The following table holds calculated maximum shift of a host atom, defect formation energy and outward shift of the neighbours for 16 point defects in crystals that contain chlorine. The calculations used SevenNet-0 and were run in SevenNet 0.13.0.

| crystal | crystal structure | defect | max. shift of a host atom (Å) | defect formation energy (eV) | mean outward shift of neighbours (Å) |
|---|---|---|---|---|---|
| PbClF | P4/nmm | Pb vacancy, cell of 23 atoms | 0.27 | 4.60 | 0.27 |
| Cs2PtCl6 | Fm-3m | Cs vacancy, cell of 35 atoms | 0.06 | 4.26 | 0.05 |
| NaScNCl | R3m | N vacancy, cell of 51 atoms | 0.30 | 3.73 | 0.30 |
| Na6BrCl5 | Cmmm | Na vacancy (site 4 of 4), cell of 23 atoms | 0.16 | 3.51 | 0.08 |
| CdCl2 | – | Cd vacancy, sheet, cell of 35 atoms | 0.21 | 3.50 | 0.21 |
| KNa4Cl5 | Immm | Na vacancy (site 1 of 2), cell of 29 atoms | 0.29 | 3.27 | 0.24 |
| CsRbClF | P4mm | F vacancy, cell of 31 atoms | 1.17 | 3.26 | 1.17 |
| Ba2BiSbCl2O4 | Amm2 | Cl vacancy (21-fold site), cell of 29 atoms | 0.10 | 3.10 | -0.01 |
| Li5CuCl6 | P3m1 | Li vacancy (site 3 of 5), cell of 35 atoms | 0.92 | 2.93 | 0.16 |
| KCl | rock salt | Cl vacancy, cell of 31 atoms | 0.17 | 2.65 | 0.17 |
| Li6ZnCl8 | Fm-3m | Cl vacancy (6-fold site), cell of 29 atoms | 0.21 | 2.54 | 0.19 |
| Bi2BrClO2 | – | Br vacancy, sheet, cell of 23 atoms | 0.04 | 1.92 | 0.00 |
| RbClO3 | R3m | O vacancy, cell of 34 atoms | 0.22 | 0.81 | 0.07 |
| Na4Li2MnCl8 | I4/mmm | Na-on-Li antisite, cell of 30 atoms | 0.14 | -0.23 | 0.11 |
| Li3BrCl2 | P3m1 | Cl-on-Br antisite (site 1 of 2), cell of 36 atoms | 0.15 | -0.50 | -0.13 |
| AgCl | rock salt | Ag vacancy, cell of 31 atoms | 0.11 | -1.16 | 0.11 |

Crystals with a larger maximum shift of a host atom tend to have a larger outward shift of the neighbours as well, though not without exception. Compare the Li vacancy in Li5CuCl6 and the Pb vacancy in PbClF: the first has the larger maximum shift of a host atom, 0.92 Å against 0.27 Å, but its outward shift of the neighbours is smaller, 0.16 Å against 0.27 Å. The mean outward shift of the neighbours is -0.02 Å for the 3 crystals that contain bromine and 0.23 Å for the others. The largest outward shift of the neighbours in the table belongs to the F vacancy in CsRbClF, the smallest outward shift of the neighbours to the Cl-on-Br antisite in Li3BrCl2.